**Calculated formation energy and band gap for crystals that contain hafnium**

This table holds formation energy and band gap for 9 crystals that contain hafnium. The values come from r2SCAN calculations in VASP. Unlike the other columns, the mean atomic mass follows directly from the formula.

| crystal | structure | formation energy (eV/atom) | band gap (eV) | mean atomic mass (u) |
|---|---|---|---|---|
| SrHfO3 | cubic perovskite | −3.7192 | 4.3 | 62.8 |
| Zr2HfTiO8 | P2/m | −3.6576 | 2.7 | 44.7 |
| Sr3ZrHfTiO9 | Amm2 | −3.5971 | 3.0 | 48.3 |
| Zr3Hf4N7 | R-3m | −2.0012 | 0.0 | 77.5 |
| HfTiN2 | Cm | −1.9714 | 0.0 | 63.6 |
| Hf4TeSe2S5 | Cm | −1.6351 | 0.3 | 96.7 |
| ZrHf2SnS8 | I-42m | −1.3007 | 1.3 | 68.6 |
| HfPd3 | Cu3Au type | −0.8896 | 0.0 | 124.4 |
| ZrHfNi8As4 | Cmmm | −0.5562 | 0.0 | 74.2 |

Where the formation energy is higher, the band gap is mostly smaller. One exception: ZrHf2SnS8 has a higher formation energy than Zr3Hf4N7 (−1.3007 eV/atom against −2.0012 eV/atom), while its band gap is larger (1.3 eV against 0.0 eV). Averaged over the 3 crystals that contain oxygen, the band gap is 3.3 eV. The remaining crystals average 0.3 eV.